**Table of band gap and lattice parameter a for crystals of space group P4/nbm**

The band gap and lattice parameter a given here for 11 crystals of space group P4/nbm are calculated values, obtained with PBEsol in GPAW.

| crystal | band gap (eV) | a (Å) |
|---|---|---|
| SrAlGaSe4 | 1.648 | 7.6732 |
| Ta4BC | 0.000 | 5.6447 |
| ZnGa4 | 0.000 | 5.5509 |
| GaInSe2 | 0.000 | 7.7541 |
| HfGeO4 | 3.800 | 5.0976 |
| LaAl2BiO6 | 2.906 | 5.3273 |
| ZrGeO4 | 3.538 | 5.1114 |
| HfSiO4 | 3.957 | 5.0511 |
| HfTiO4 | 2.991 | 5.0465 |
| PtGe4 | 0.000 | 6.0160 |
| PtPb4 | 0.000 | 6.7134 |

A larger band gap is in general accompanied by a smaller lattice parameter a. The tendency is not followed by SrAlGaSe4 and Ta4BC. Although the band gap of SrAlGaSe4 is larger (1.648 eV against 0.000 eV), its lattice parameter a is larger than that of Ta4BC (7.6732 Å against 5.6447 Å). A similar exception is presented by HfGeO4 in comparison with HfTiO4. Although a larger band gap is computed for HfGeO4 (3.800 eV, against 2.991 eV for HfTiO4), a lattice parameter a of 5.0976 Å is obtained, which is larger than the value of 5.0465 Å for HfTiO4. The mean lattice parameter a is 6.9927 Å among the 3 crystals that contain gallium and 5.5010 Å among the others.